**Densities of states near the Fermi level for crystals of space group R-3m**

Below are densities of states near the Fermi level for 13 crystals of space group R-3m. The values were computed with PBEsol, using SIESTA 5.4.2. Unlike the other values, the mean atomic mass is not computed. It is derived from the formula.

| crystal | DOS within 0.2 eV of the Fermi level (states/eV per atom) | mean atomic mass (u) |
|---|---|---|
| Zn3Ga2 | 0.35 | 67.12 |
| ZrTa4C5 | 0.27 | 87.51 |
| MgAl | 0.39 | 25.64 |
| ZrHfSe4 | 0.34 | 97.60 |
| ZnCu3 | 0.27 | 64.00 |
| NiCu3 | 0.52 | 62.33 |
| Zr3NbC4 | 0.27 | 51.83 |
| La2ZnAu4Ge | 0.43 | 150.46 |
| Ga2SbCl | 0.46 | 74.16 |
| NiPdSi4 | 0.33 | 46.24 |
| Cd2AsI | 0.22 | 106.66 |
| LaNi2Si | 0.71 | 71.10 |
| Li4PbP2 | 0.32 | 42.42 |

For these crystals, density of states near the Fermi level and mean atomic mass are not related in any evident way. Density of states near the Fermi level ranges from 0.22 states/eV per atom for Cd2AsI to 0.71 states/eV per atom for LaNi2Si. The 3 crystals that contain nickel have a mean density of states near the Fermi level of 0.52 states/eV per atom, the others one of 0.33 states/eV per atom.